**Calculated maximum zone-centre phonon frequency without LO shift, minimum optical phonon frequency and volume per atom of crystals of space group Cm**

For 13 crystals of space group Cm, we collect here the maximum zone-centre phonon frequency without LO shift, minimum optical phonon frequency and volume per atom as calculated with MACE-MPA-0 using MACE.

| crystal | max. phonon at Γ, no LO shift (cm⁻¹) | min. optical phonon at Γ (cm⁻¹) | volume per atom (Å³) |
|---|---|---|---|
| TaVMoO8 | 898.5 | -160.5 | 13.9 |
| Pt8Si7Ge | 370.7 | 19.5 | 15.4 |
| Zn3HgSe2S2 | 293.1 | 21.1 | 23.5 |
| Sr2Pb2As3Cl3 | 197.4 | 25.6 | 30.4 |
| MgCd4Te4S | 247.0 | 31.3 | 34.0 |
| BiSb3Te4Se2 | 177.1 | 38.6 | 33.5 |
| MgZn3Se4 | 277.7 | 50.8 | 24.6 |
| Ta3NbO8 | 640.3 | 51.0 | 13.5 |
| TaCrWAsP2 | 310.9 | 79.4 | 14.8 |
| Al4Rh3 | 352.1 | 79.5 | 15.0 |
| Sc3Ga2InN6 | 589.1 | 90.8 | 11.1 |
| Al5As4P | 393.3 | 93.2 | 22.8 |
| Al2Ga2PN3 | 616.4 | 127.1 | 13.5 |

- Looking down the table, the crystals with a higher maximum zone-centre phonon frequency without LO shift mostly show a smaller volume per atom.
- Still, there are departures from the trend, such as TaVMoO8 and Sc3Ga2InN6. Here TaVMoO8 has the higher maximum zone-centre phonon frequency without LO shift, at 898.5 cm⁻¹ against 589.1 cm⁻¹, while its volume per atom is larger, at 13.9 Å³ against 11.1 Å³.
- Of all entries, MgCd4Te4S shows the largest volume per atom, 34.0 Å³, and Sc3Ga2InN6 the smallest, 11.1 Å³.
- On average, the volume per atom comes to 27.2 Å³ for the 3 crystals that contain selenium and to 18.4 Å³ for the others.

Where the table lists a negative phonon frequency, this marks an imaginary mode, which means the structure in this form is not stable.